Density, lattice parameter a and minimum direct gap computed for crystals of space group Pm-3m that contain oxygen

Listed below are the density, lattice parameter a and minimum direct gap of 7 crystals of space group Pm-3m that contain oxygen, as calculated using HSE06 and the unnamed code. The mean atomic mass is not a calculated quantity but follows directly from the chemical formula.

```json
[
  {"crystal": "Sr3CaO4", "mean atomic mass (u)": 46, "density (g/cm³)": 4.7, "a (Å)": 5.08, "minimum direct gap (eV)": 4.9},
  {"crystal": "BaSr3O4", "mean atomic mass (u)": 58, "density (g/cm³)": 5.3, "a (Å)": 5.26, "minimum direct gap (eV)": 3.9},
  {"crystal": "Sr3MgO4", "mean atomic mass (u)": 44, "density (g/cm³)": 4.7, "a (Å)": 5.00, "minimum direct gap (eV)": 3.5},
  {"crystal": "CaCd3O4", "mean atomic mass (u)": 55, "density (g/cm³)": 7.0, "a (Å)": 4.72, "minimum direct gap (eV)": 2.4},
  {"crystal": "Sr3PbO4", "mean atomic mass (u)": 67, "density (g/cm³)": 6.4, "a (Å)": 5.16, "minimum direct gap (eV)": 2.2},
  {"crystal": "Sr3CdO4", "mean atomic mass (u)": 55, "density (g/cm³)": 5.7, "a (Å)": 5.05, "minimum direct gap (eV)": 2.1},
  {"crystal": "SrCd3O4", "mean atomic mass (u)": 61, "density (g/cm³)": 7.3, "a (Å)": 4.82, "minimum direct gap (eV)": 1.7}
]
```

The minimum direct gap is largest for Sr3CaO4 (4.9 eV) and smallest for SrCd3O4 (1.7 eV). For most of the crystals, a higher density goes together with a smaller minimum direct gap.

One departure from the trend involves CaCd3O4 and Sr3CdO4: CaCd3O4 has the higher density of the two (7.0 g/cm³ versus 5.7 g/cm³) but the larger minimum direct gap (2.4 eV versus 2.1 eV). Separating the 3 crystals that contain cadmium from the others gives mean values of the minimum direct gap of 2.1 eV and 3.6 eV, respectively.